Densities of states near the Fermi level for crystals of space group P4mm

The data set covers 14 crystals of space group P4mm. Their densities of states near the Fermi level are computed values, from r2SCAN calculations run in VASP 6.6.1. Structures were taken as relaxed with rev-vdW-DF2 prior to the calculations reported here. The column giving mean atomic mass is obtained from each formula and is not an outcome of the calculations. Calculations of this kind cannot tell whether every crystal listed here can be made. Some are known only as theoretical structures.

```
crystal	DOS within 0.2 eV of the Fermi level (states/eV per atom)	mean atomic mass (u)
RuBiO3	0.46	72
Cr2SnPbO6	0.34	53
Cr2SiPbO6	0.32	44
Cr2GePbO6	0.36	48
MgCuO2	0.17	30
ScInPI	0.06	79
ZnCuSn2O4	0.26	54
Mg2ZnCdO4	0.02	36
CuSnO2	0.27	54
Cd4TeSeS2	0.09	90
CuSn3O4	0.20	60
CoIrSb2O6	0.54	59
CoRuSb2O6	0.46	50
In2CuAg	0.37	100
```

Across these entries, mean atomic mass does not follow density of states near the Fermi level in any obvious way. For Cr2SiPbO6 0.32 states/eV per atom, Cr2GePbO6 0.36 states/eV per atom, Cr2SnPbO6 0.34 states/eV per atom, the density of states near the Fermi level changes irregularly as the changing element moves down its group.